Calculated bulk modulus and shear modulus for crystals of two elements

Calculated here with SevenNet-l3i5 in SevenNet: bulk modulus and shear modulus of 17 crystals of two elements, one row per crystal.

| crystal | structure | bulk modulus (GPa) | shear modulus (GPa) |
|---|---|---|---|
| GePb | zinc blende | 32.8 | 3.4 |
| Ge7Pb | Pmm2 | 53.4 | 19.8 |
| CaAl2 | cubic Laves | 57.9 | 24.6 |
| Th5Sn3 | P6_3/mcm | 65.8 | 17.9 |
| ZnF2 | rutile | 97.3 | 32.6 |
| AlP | WC type | 115.5 | 34.1 |
| InN | wurtzite | 126.4 | 50.5 |
| ZnO | rock salt | 171.6 | 60.0 |
| Ni4Pd | C2/m | 190.5 | 59.8 |
| CoCu3 | Pmmm | 191.1 | 57.3 |
| CoCu | WC type | 198.8 | 67.5 |
| Pd4W | I4/m | 200.5 | 54.9 |
| Co3Pt | Cu3Au type | 205.6 | 99.9 |
| V3Rh5 | Amm2 | 224.1 | 39.3 |
| TiMo6 | Fmmm | 238.6 | 37.7 |
| HfB2 | P6/mmm | 255.8 | 157.4 |
| Co3Ru4 | R-3m | 258.4 | 92.0 |

Sorting by shear modulus roughly sorts by bulk modulus as well, with a higher shear modulus usually meaning a higher bulk modulus. An exception is ZnO against TiMo6. Its shear modulus is higher (60.0 GPa against 37.7 GPa), yet its bulk modulus is lower (171.6 GPa against 238.6 GPa). Also off the trend are Ni4Pd and V3Rh5. The shear modulus of Ni4Pd is higher (59.8 GPa against 39.3 GPa), while its bulk modulus is lower than that of V3Rh5 (190.5 GPa against 224.1 GPa). Averaged over the 4 crystals that contain cobalt, the shear modulus is 79.2 GPa. The remaining crystals average 45.5 GPa.